# The electron affinity, ionisation energy and minimum direct gap of films with (10-10) faces from calculation

The following table reports calculated values of the electron affinity, ionisation energy and minimum direct gap for 20 films with (10-10) faces, obtained at the r2SCAN level in VASP. All crystals were first relaxed at the PBE level, and these structures were then used throughout.

| crystal | crystal structure | film | electron affinity (eV) | ionisation energy (eV) | minimum direct gap (eV) |
|---|---|---|---|---|---|
| HfTa2O6(10-10) | P-3m1 | 6.3 Å | 4.796 | 4.989 | 0.29 |
| ZnO(10-10) | wurtzite | 8.5 Å | 4.660 | 6.038 | 1.38 |
| InAs(10-10) | wurtzite | 15.1 Å | 4.487 | 5.108 | 0.62 |
| BP(10-10) | wurtzite | 11.1 Å | 4.426 | 5.184 | 1.74 |
| CdS(10-10) | wurtzite | 10.9 Å | 4.384 | 6.207 | 1.82 |
| TiTl2As2S6(10-10) | P-3 | 17.2 Å | 4.365 | 5.662 | 1.36 |
| Si5PbC6(10-10) | P31m | 14.4 Å | 4.270 | 6.080 | 2.17 |
| AlIn2P3(10-10) | P-3m1 | 6.6 Å | 4.166 | 4.476 | 0.32 |
| CdTe(10-10) | wurtzite | 16.2 Å | 4.090 | 5.571 | 1.48 |
| PbS(10-10) | P6_3mc | 10.7 Å | 4.012 | 5.120 | 1.11 |
| Zn2SeS(10-10) | P6_3mc | 10.3 Å | 4.011 | 5.849 | 1.84 |
| AlP(10-10) | wurtzite | 13.5 Å | 3.852 | 5.945 | 2.30 |
| ZnSe(10-10) | – | 10 Å, Se at the surface | 3.846 | 5.982 | 2.14 |
| Zn4S3O(10-10) | – | 13 Å, O at the surface | 3.693 | 5.796 | 2.10 |
| Zn4SeS3(10-10) | – | 13 Å, Se at the surface | 3.623 | 5.818 | 2.19 |
| ZnS(10-10) | – | 13 Å, S at the surface | 3.589 | 6.281 | 2.69 |
| Zn4TeS3(10-10) | – | 13 Å, Te at the surface | 3.503 | 4.661 | 1.16 |
| Sc2InN3(10-10) | P-3m1 | 11.3 Å | 3.317 | 3.768 | 0.53 |
| Sc2AlN3(10-10) | P-3m1 | 10.8 Å | 2.861 | 4.020 | 1.23 |
| Na3Sb(10-10) | P6_3/mmc | 4.6 Å | 2.247 | 2.809 | 0.56 |

At one end of the range of minimum direct gaps stands ZnS(10-10) with 2.69 eV, at the other HfTa2O6(10-10) with 0.29 eV. Taken together, the entries show the ionisation energy growing with the minimum direct gap in most cases, so that a larger minimum direct gap mostly goes with a higher ionisation energy. One pair that goes against it is Zn4S3O(10-10) and ZnO(10-10). Although Zn4S3O(10-10) has the larger minimum direct gap, 2.10 eV compared with 1.38 eV, its ionisation energy of 5.796 eV is lower than the 6.038 eV of ZnO(10-10). For the 3 crystals that contain indium, the mean minimum direct gap comes to 0.49 eV, and for the remaining crystals to 1.62 eV.